Calculated Poisson's ratio, formation energy and Debye temperature of crystals that contain magnesium

For this exercise, 9 crystals that contain magnesium were calculated with PET-MAD-S 1.6 in UPET, and the table gives their Poisson's ratio, formation energy and Debye temperature. The mean atomic mass is taken from the formula, not computed in the calculations.

| crystal | structure | Poisson's ratio | formation energy (eV/atom) | elastic Debye temperature (K) | mean atomic mass (u) |
|---|---|---|---|---|---|
| Mg3GaN | Pm-3m | 0.226 | −0.4857 | 506.0 | 31 |
| Mg3Zn3SeS5 | P3m1 | 0.324 | −1.3121 | 334.1 | 42 |
| Mg4SiGe3N8 | P1 | 0.249 | −0.9218 | 712.6 | 28 |
| MgCuHg | Imma | 0.347 | −0.0386 | 223.5 | 96 |
| MgAuF3 | cubic perovskite | 0.331 | −2.4041 | 326.8 | 56 |
| Mg3SbAs | P2/c | 0.332 | −0.6170 | 258.1 | 54 |
| MgCdHg2Te4 | Pmm2 | 0.370 | −0.5212 | 136.4 | 131 |
| MgTiCu2Te4 | I-4 | 0.398 | −0.5219 | 161.2 | 89 |
| KMg2GaS4 | I-42m | 0.326 | −1.3908 | 298.4 | 36 |

- The Poisson's ratio ranges from 0.226 for Mg3GaN up to 0.398 for MgTiCu2Te4.
- Crystals with a higher Poisson's ratio mostly have a lower Debye temperature.
- Check Mg4SiGe3N8 and Mg3GaN for yourself. Mg4SiGe3N8 has the higher Poisson's ratio (0.249, against 0.226 for Mg3GaN), yet its Debye temperature (712.6 K) is higher than that of Mg3GaN (506.0 K).